## Crystals of space group Cmc2_1 and their calculated formation energy, shear modulus, longitudinal speed of sound and transverse speed of sound

For 11 crystals of space group Cmc2_1 the table gives formation energy, shear modulus, longitudinal speed of sound and transverse speed of sound. The numbers were calculated with SevenNet-0, run in SevenNet.

\begin{tabular}{lrrrr}
\hline
crystal & formation energy (eV/atom) & shear modulus (GPa) & longitudinal speed of sound (km/s) & transverse speed of sound (km/s) \\
\hline
Ag2CS3 & 0.12 & 7.27 & 2.75 & 1.3 \\
Sr2MgSb2 & -0.92 & 12.25 & 3.32 & 1.7 \\
Ti2SN2 & -1.29 & 14.42 & 3.75 & 2.3 \\
TaGaO4 & -2.30 & 46.88 & 5.12 & 2.6 \\
Ti2N2O & -1.86 & 24.03 & 5.16 & 2.9 \\
NbSbO5 & -1.86 & 25.39 & 5.17 & 2.3 \\
Co3Ru & 0.10 & 49.92 & 5.23 & 2.2 \\
LaSbO4 & -2.39 & 60.50 & 5.67 & 3.1 \\
LaY2AlO6 & -3.44 & 51.31 & 6.06 & 3.2 \\
Mg3Zr2O7 & -2.95 & 69.50 & 7.26 & 4.0 \\
Si2N2O & -1.69 & 89.40 & 9.71 & 5.7 \\
\hline
\end{tabular}

On the whole, the crystals with a higher transverse speed of sound are the ones with a lower formation energy. The trend fails for Si2N2O and TaGaO4. Si2N2O leads in transverse speed of sound, 5.7 km/s to 2.6 km/s, and yet its formation energy of −1.69 eV/atom is higher than the −2.30 eV/atom of TaGaO4.

Looking at formation energy, the range runs from −3.44 eV/atom for LaY2AlO6 up to 0.12 eV/atom for Ag2CS3. Averaged over the 7 crystals that contain oxygen, the formation energy is −2.36 eV/atom, against −0.50 eV/atom for the rest.